Table of outward shift of the neighbours, maximum shift of a host atom and defect formation energy for point defects in crystals that contain silicon

Using UPET with PET-OMat-S+D3(BJ), we calculated the outward shift of the neighbours, maximum shift of a host atom and defect formation energy of 10 point defects in crystals that contain silicon. The table summarises these values.

```
crystal     crystal structure                                            defect  mean outward shift of neighbours (Å)  max. shift of a host atom (Å)  defect formation energy (eV)
Si6GeC5                  P31m  Si-on-C antisite (site 2 of 2), cell of 36 atoms                                 0.265                           0.32                         1.874
SiGeSn2O8                P2/m               Sn-on-Si antisite, cell of 48 atoms                                 0.205                           0.22                         2.480
SnSiO4                   Cmmm                      Si vacancy, cell of 23 atoms                                 0.197                           0.35                        13.316
Si3N4                  P6_3/m         N vacancy (site 1 of 2), cell of 41 atoms                                -0.060                           0.06                         2.640
Zn3SiGe2N6               C2/m        Zn vacancy (site 2 of 2), cell of 35 atoms                                 0.068                           0.13                         1.891
HfSiC2                    R3m               Si-on-Hf antisite, cell of 28 atoms                                -0.186                           0.23                        -0.128
ScInSi2O7                  C2                      Si vacancy, cell of 32 atoms                                 0.304                           1.12                        15.038
CoSi                    P2_13                      Co vacancy, cell of 31 atoms                                -0.036                           0.11                         1.852
CrSiTe3                     –        Si-on-Cr antisite, sheet, cell of 30 atoms                                 0.019                           0.03                         0.903
Si4PbC5                   R3m        Si vacancy (site 2 of 4), cell of 29 atoms                                 0.264                           0.30                         7.042
```

There is a general tendency for the maximum shift of a host atom to be larger in crystals whose outward shift of the neighbours is larger. Compare the Si-on-Cr antisite in CrSiTe3 with the Si-on-Hf antisite in HfSiC2. Although the outward shift of the neighbours of the Si-on-Cr antisite in CrSiTe3 (0.019 Å) is larger than that of the Si-on-Hf antisite in HfSiC2 (-0.186 Å), the maximum shift of a host atom of the Si-on-Cr antisite in CrSiTe3 (0.03 Å) is smaller than that of the Si-on-Hf antisite in HfSiC2 (0.23 Å). The Si vacancy in Si4PbC5 and the Si vacancy in SnSiO4 form a further exception. The outward shift of the neighbours of the Si vacancy in Si4PbC5 is larger (0.264 Å against 0.197 Å for the Si vacancy in SnSiO4), while the maximum shift of a host atom of the Si vacancy in Si4PbC5 is smaller, with 0.30 Å against 0.35 Å.

All defects considered here are neutral. Their energies are given for atoms exchanged with the pure elements.